For 9 single layers, the minimum direct gap and mean nearest-neighbour distance were calculated with PBE+D3(BJ) using SIESTA, and the results are given below.

```
crystal    minimum direct gap (eV)  mean nearest-neighbour distance (Å)
BaSn2PbF8                     4.55                                2.263
SnO2                          2.83                                2.145
Hg6Si2O7                      2.21                                1.867
SnS2                          1.78                                2.610
GaTe                          1.56                                2.576
GaInTe2                       1.43                                2.710
BiSbTe2S                      1.22                                2.952
SnSe2                         1.15                                2.757
InSbTe2Se                     0.73                                2.953
```

At 4.55 eV, the minimum direct gap of BaSn2PbF8 is the largest in the table. The smallest is that of InSbTe2Se, at 0.73 eV. The mean nearest-neighbour distance and the minimum direct gap tend to move in opposite directions: a larger mean nearest-neighbour distance usually goes with a smaller minimum direct gap. BaSn2PbF8 and Hg6Si2O7 go against this tendency. The mean nearest-neighbour distance of BaSn2PbF8 is larger (2.263 Å against 1.867 Å), yet its minimum direct gap is larger: 4.55 eV against 2.21 eV. The 4 crystals that contain tellurium have a mean minimum direct gap of 1.23 eV, the others one of 2.50 eV.